Computed minimum direct gap and mean nearest-neighbour distance of sheets that contain tin

The table lists minimum direct gap and mean nearest-neighbour distance for 12 sheets that contain tin. I calculated all values with rev-vdW-DF2 in VASP.

| crystal | form | minimum direct gap (eV) | mean nearest-neighbour distance (Å) |
|---|---|---|---|
| MgSnO2 | 2 layers | 2.0 | 2.07 |
| SnPbCl2O2 | single layer | 2.5 | 2.22 |
| SnPb2O3 | single layer | 2.2 | 2.25 |
| SnPbO2 | 4 layers | 1.7 | 2.27 |
| Ge6Sn2Se5S3 | 2 layers | 0.9 | 2.54 |
| GeSnTeS | 2 layers | 0.3 | 2.66 |
| PbSnS2 | 2 layers | 1.3 | 2.66 |
| Sn2Pb2TeS3 | single layer | 0.3 | 2.72 |
| SnBiSbS4 | 2 layers | 0.6 | 2.79 |
| GeSnTe2 | single layer | 0.8 | 2.83 |
| SnPbTeSe | single layer | 0.5 | 2.88 |
| SnSb2Te4 | turned 180°, Te over Sb | 0.4 | 3.08 |

The minimum direct gap and the mean nearest-neighbour distance tend to move in opposite directions here. GeSnTe2 and GeSnTeS go against this. GeSnTe2 has the larger minimum direct gap (0.8 eV against 0.3 eV), yet its mean nearest-neighbour distance is larger: 2.83 Å against 2.66 Å. I see one more departure in SnPbTeSe and Sn2Pb2TeS3. Although SnPbTeSe has the larger minimum direct gap at 0.5 eV (Sn2Pb2TeS3: 0.3 eV), the mean nearest-neighbour distance of SnPbTeSe is larger, at 2.88 Å compared with 2.72 Å for Sn2Pb2TeS3. The mean nearest-neighbour distance is largest for SnSb2Te4, with 3.08 Å, and smallest for MgSnO2, with 2.07 Å.